The table below covers 10 crystals that contain antimony and gives the minimum direct gap, density and mean nearest-neighbour distance of each. PBEsol calculations in VASP supply every value.

| crystal | structure | minimum direct gap (eV) | density (g/cm³) | mean nearest-neighbour distance (Å) |
|---|---|---|---|---|
| InSbOF5 | C2/m | 1.0 | 4.58 | 1.9820 |
| Rb2Al2Sb2O7 | P-3m1 | 3.6 | 4.11 | 1.9854 |
| Zn3Sb2S2Cl8 | C2/m | 2.8 | 3.76 | 2.4598 |
| LiSbS3 | R3c | 0.7 | 3.78 | 2.4787 |
| NaSbSeO | R3m | 1.8 | 5.22 | 2.5425 |
| Na3SbS3 | R3c | 2.6 | 3.03 | 2.6178 |
| MgZnSi2Sb4 | I-4 | 0.5 | 4.59 | 2.6193 |
| AlGa3Sb4 | Pmm2 | 0.3 | 5.22 | 2.6490 |
| KBa4Sb3O | I4/mcm | 1.0 | 5.04 | 2.8534 |
| Li2TlSb | Heusler | 0.2 | 6.74 | 3.0080 |

- Li2TlSb has the largest mean nearest-neighbour distance in the table, at 3.0080 Å, and InSbOF5 has the smallest, at 1.9820 Å.
- The data show a tendency for the minimum direct gap to fall as the mean nearest-neighbour distance rises, so crystals with a larger mean nearest-neighbour distance mostly show a smaller minimum direct gap.
- Compare Na3SbS3 with InSbOF5: Na3SbS3 has a larger mean nearest-neighbour distance (2.6178 Å against 1.9820 Å), and still its minimum direct gap is larger (2.6 eV against 1.0 eV).
- Nearly equal mean nearest-neighbour distances (1.9820 Å for InSbOF5, 1.9854 Å for Rb2Al2Sb2O7) go with clearly different minimum direct gaps (1.0 eV and 3.6 eV).